## Results for films with (110) faces, work function and mean nearest-neighbour distance

For 9 films with (110) faces, work function and mean nearest-neighbour distance were computed with PBE, using VASP 6.6.1, and are collected below.

```
crystal          crystal structure                    film  work function (eV)  mean nearest-neighbour distance (Å)
MgPb(110)                   P4/mmm                  10.4 Å                 3.9                                3.235
ZrTiSi4(110)                  F222                   8.6 Å                 4.0                                2.543
Hf2CoPtSi2(110)                  –  8 Å, Pt at the surface                 4.3                                2.421
WSi2(110)                   I4/mmm                   9.1 Å                 4.3                                2.535
CoGe(110)                     C2/m                   3.6 Å                 4.6                                2.277
Ta(110)                        bcc                   7.0 Å                 4.8                                2.810
NbO2(110)                   I4_1/a                   3.4 Å                 5.2                                1.938
ZnO(110)                 rock salt                   9.2 Å                 5.2                                2.067
Nb2Sn3O10(110)                   –  7 Å, Nb at the surface                 5.9                                1.948
```

The largest mean nearest-neighbour distance in the table belongs to MgPb(110) (3.235 Å), the smallest mean nearest-neighbour distance to NbO2(110) (1.938 Å). Crystals with a larger mean nearest-neighbour distance tend to have a smaller work function, though not in every case. Not every pair follows the tendency. The mean nearest-neighbour distance of Ta(110) is larger than that of Hf2CoPtSi2(110) (2.810 Å versus 2.421 Å), while its work function of 4.8 eV is larger than the 4.3 eV of Hf2CoPtSi2(110).